### A computational survey of maximum atomic spin moment and maximum gap near the Fermi level in point defects in crystals that contain tin

We report the maximum atomic spin moment and maximum gap near the Fermi level of 11 point defects in crystals that contain tin, calculated at the PBEsol level with Quantum ESPRESSO.

\begin{tabular}{lrrrr}
\hline
crystal & crystal structure & defect & max. spin moment of an atom (μB) & max. gap near the Fermi level (eV) \\
\hline
Si3SnO8 & C2 & Ga-doped, cell of 24 atoms & 0.118 & 3.25 \\
MgSnO3 & R-3 & Na-doped, cell of 40 atoms & 0.086 & 2.68 \\
SrSnF4 & R-3m & S-doped, cell of 24 atoms & 0.266 & 2.68 \\
Si2SnO6 & C2 & N-doped, cell of 36 atoms & 0.487 & 2.48 \\
Ti2SnO6 & C2 & Sb-doped, cell of 36 atoms & 0.145 & 2.24 \\
MgCdSn2O6 & R3 & Mg vacancy, cell of 39 atoms & 0.147 & 1.76 \\
SnSiO4 & C222\_1 & N-doped, cell of 24 atoms & 0.562 & 1.64 \\
Zn2GeSnO6 & R3 & Zn-on-Ge antisite, cell of 40 atoms & 0.152 & 1.46 \\
SnPS3 & – & 25\% Tl, sheet & 0.150 & 1.42 \\
Ge2SnN4 & R3m & Al-doped, cell of 28 atoms & 0.076 & 1.40 \\
Si2GeSnO8 & Cmmm & Bi-doped, cell of 48 atoms & 0.121 & 0.98 \\
\hline
\end{tabular}

The maximum gap near the Fermi level and the maximum atomic spin moment do not appear to be related in any systematic way here. A mean maximum gap near the Fermi level of 1.28 eV is obtained for the 3 crystals that contain germanium, as opposed to 2.27 eV for the rest of the set. Values of the maximum gap near the Fermi level range from 0.98 eV for Bi-doped Si2GeSnO8 to 3.25 eV for Ga-doped Si3SnO8.